We calculated the minimum optical phonon frequency, maximum zone-centre phonon frequency without LO shift and mean nearest-neighbour distance of 7 crystals that contain selenium with PBE+D4, using the unnamed plane-wave code, and collect the values below. Mean atomic masses are taken from the formulas and do not depend on the calculations.

```
crystal  structure  min. optical phonon at Γ (cm⁻¹)  max. phonon at Γ, no LO shift (cm⁻¹)  mean nearest-neighbour distance (Å)  mean atomic mass (u)
Hg2TeSe        R3m                               15                                   158                                2.711                   152
In2TeSe        R3m                               35                                   207                                2.754                   109
Cd2TeSe        R3m                               27                                   175                                2.691                   108
Ga2TeSe        R3m                               50                                   290                                2.505                    87
Zn2TeSe        R3m                               44                                   213                                2.498                    84
Al2TeSe        R3m                               55                                   447                                2.548                    65
KLiSe       P4/nmm                               92                                   370                                2.859                    42
```

The maximum zone-centre phonon frequency without LO shift spans from 158 cm⁻¹ for Hg2TeSe to 447 cm⁻¹ for Al2TeSe. As the minimum optical phonon frequency grows, the maximum zone-centre phonon frequency without LO shift tends to grow with it, though not in every case. An exception appears between KLiSe (minimum optical phonon frequency 92 cm⁻¹, maximum zone-centre phonon frequency without LO shift 370 cm⁻¹) and Al2TeSe (minimum optical phonon frequency 55 cm⁻¹, maximum zone-centre phonon frequency without LO shift 447 cm⁻¹). The minimum optical phonon frequency is higher for KLiSe, but its maximum zone-centre phonon frequency without LO shift is lower.